**Crystals that contain tellurium: mean nearest-neighbour distance, band gap and density**

We calculated the mean nearest-neighbour distance, band gap and density of 14 crystals that contain tellurium with HSE06, using VASP, and collected the results in the table below. The mean atomic mass is not a calculated result. It follows directly from the formula.

| crystal | mean atomic mass (u) | mean nearest-neighbour distance (Å) | band gap (eV) | density (g/cm³) |
|---|---|---|---|---|
| Bi2TeO2 (I4/mmm) | 115.5 | 2.550 | 0.3 | 9.568 |
| Pb4TeSeS2 (P2/m) | 137.4 | 3.044 | 0.6 | 7.825 |
| CdTe (rock salt) | 120.0 | 3.037 | 0.0 | 7.115 |
| InTe (rock salt) | 121.2 | 3.103 | 0.0 | 6.736 |
| Ge3PbTe4 (Cm) | 116.9 | 2.853 | 0.9 | 6.568 |
| ZnTe (P6_422) | 96.5 | 2.696 | 1.3 | 6.149 |
| BeCu2GeTe4 (I-4) | 89.9 | 2.499 | 0.8 | 5.821 |
| In2Ag2Te3Se (C2) | 113.4 | 2.709 | 1.0 | 5.775 |
| AlCuTe2 (Pmn2_1) | 86.4 | 2.574 | 1.0 | 5.148 |
| AlAgTeSe (I2_12_12_1) | 85.4 | 2.543 | 2.1 | 5.112 |
| SrCa2Te3 (Immm) | 91.8 | 3.204 | 2.4 | 4.456 |
| Li2SnTe3 (Cc) | 85.9 | 2.732 | 1.8 | 4.375 |
| AlGaTeSeS (Cc) | 67.1 | 2.377 | 2.8 | 4.037 |
| MgTe (zinc blende) | 76.0 | 2.797 | 3.3 | 3.745 |

As a rule of thumb for this table, the larger the band gap, the lower the density, although the trend is not strict. One exception is Pb4TeSeS2 compared with InTe: Pb4TeSeS2 has the larger band gap of the two (0.6 eV against 0.0 eV), yet its density is higher (7.825 g/cm³ against 6.736 g/cm³). Looking at the density, Bi2TeO2 comes out on top with 9.568 g/cm³, and MgTe comes last with 3.745 g/cm³.